Calculated values (AM05, VASP 6.6.1) of the effective hole mass and minimum direct gap are listed for 10 crystals that contain aluminium. The crystal structures were relaxed beforehand with PBEsol. Mean atomic mass: taken from the formula, not from the calculations.

| crystal | structure | hole mass (mₑ) | mean atomic mass (u) | minimum direct gap (eV) |
|---|---|---|---|---|
| ScAlGa4In2Se12 | P1 | 0.80 | 76 | 0.86 |
| AlGa4As3P2 | I-4m2 | 0.17 | 59 | 1.26 |
| AlGa2In3P6 | C2 | 0.20 | 58 | 1.26 |
| AlBiO3 | R3c | 1.61 | 57 | 3.01 |
| Al2AsP | R3m | 0.28 | 40 | 2.19 |
| Al2InN3 | P6_3mc | 0.74 | 35 | 1.33 |
| ScZnAlO4 | R3m | 1.09 | 29 | 2.58 |
| ScAl2GaN4 | P3m1 | 0.79 | 28 | 2.97 |
| ScAl2GaO6 | R3 | 1.63 | 26 | 4.84 |
| ScAl2N3 | P6_3mc | 2.02 | 23 | 3.21 |

In most cases, the crystal with the larger minimum direct gap has the lower mean atomic mass. Counterexample: AlBiO3 and Al2InN3. Minimum direct gap: 3.01 eV and 1.33 eV. Mean atomic mass: 57 u and 35 u. So AlBiO3 has the larger minimum direct gap and yet the higher mean atomic mass. The minimum direct gap of AlBiO3, 3.01 eV, is close to that of ScAl2GaN4, 2.97 eV. Their mean atomic masses, 57 u and 28 u, are not.